## Comparing crystals that contain selenium by density of states near the Fermi level and formation energy

Here are 8 crystals that contain selenium, each with its density of states near the Fermi level and formation energy as calculated using r2SCAN in the unnamed code.

```
crystal	DOS within 0.2 eV of the Fermi level (states/eV per atom)	formation energy (eV/atom)
Zn2PbSe2S (P-3m1)	0.0	-0.56
Cu2AgAsSe4 (I-42m)	0.1	-0.17
Cu3SbSe4 (I-42m)	0.3	-0.23
ZnCu2PbSe2S2 (Fmm2)	0.3	-0.45
InAgSe2 (P4/nmm)	0.3	-0.40
Cd3HgSe4 (R-3m)	0.3	-0.51
Sc2PSe (R-3m)	0.4	-1.87
CoNiSe2 (R-3m)	0.7	-0.04
```

Plotting the formation energy against the density of states near the Fermi level for these crystals would give a scatter with no clear trend.